## Calculated values of density of states near the Fermi level and volume per atom for crystals that contain germanium

For 7 crystals that contain germanium, the table gives the density of states near the Fermi level and volume per atom as we calculate them with PBEsol, using GPAW.

| crystal | structure | DOS within 0.2 eV of the Fermi level (states/eV per atom) | volume per atom (Å³) |
|---|---|---|---|
| Pt2Ir2Si3Ge | Pm | 0.138 | 14.8 |
| Pd3PtSiGe3 | Pm | 0.292 | 15.6 |
| Pt6Si2Ge | Fmmm | 0.258 | 15.7 |
| VGeSn | Fdd2 | 0.677 | 16.8 |
| W2GeSn3 | Cm | 0.310 | 18.1 |
| GeS | WC type | 0.303 | 18.8 |
| SiGeSn | Imm2 | 0.091 | 25.2 |

SiGeSn has the largest volume per atom in the table, 25.2 Å³, and Pt2Ir2Si3Ge has the smallest volume per atom, 14.8 Å³. For these crystals, the volume per atom tells us little about the density of states near the Fermi level: the two show no clear relation.